Crystals of the Cu3Au type: elastic constant C11, Poisson's ratio and volume per atom

The 9 crystals of the Cu3Au type in this table are compared by elastic constant C11, Poisson's ratio and volume per atom. The calculations used PET-OMat-S and were run in UPET.

```json
[
  {"crystal": "La3In", "C11 (GPa)": 47.9, "Poisson's ratio": 0.31, "volume per atom (Å³)": 32.649},
  {"crystal": "PrTl3", "C11 (GPa)": 52.3, "Poisson's ratio": 0.35, "volume per atom (Å³)": 28.872},
  {"crystal": "LaPb3", "C11 (GPa)": 64.5, "Poisson's ratio": 0.32, "volume per atom (Å³)": 30.924},
  {"crystal": "YIn3", "C11 (GPa)": 67.8, "Poisson's ratio": 0.34, "volume per atom (Å³)": 25.318},
  {"crystal": "ScIn3", "C11 (GPa)": 73.1, "Poisson's ratio": 0.35, "volume per atom (Å³)": 23.517},
  {"crystal": "LaIn3", "C11 (GPa)": 79.2, "Poisson's ratio": 0.28, "volume per atom (Å³)": 27.583},
  {"crystal": "ScAl3", "C11 (GPa)": 167.6, "Poisson's ratio": 0.21, "volume per atom (Å³)": 17.294},
  {"crystal": "TiPd3", "C11 (GPa)": 250.1, "Poisson's ratio": 0.28, "volume per atom (Å³)": 15.089},
  {"crystal": "PdRu3", "C11 (GPa)": 419.1, "Poisson's ratio": 0.25, "volume per atom (Å³)": 14.075}
]
```

- The members of the series ScIn3 0.35, YIn3 0.34, LaIn3 0.28 differ in a single element, taken from successive periods of one group. The Poisson's ratio drops from each member to the next.
- As a rule, a higher Poisson's ratio goes with a lower elastic constant C11, though not in every case.
- The tendency does not hold for ScIn3 and La3In. The Poisson's ratio of ScIn3, 0.35, is higher than that of La3In, 0.31, but its elastic constant C11, 73.1 GPa, is higher than the 47.9 GPa of La3In.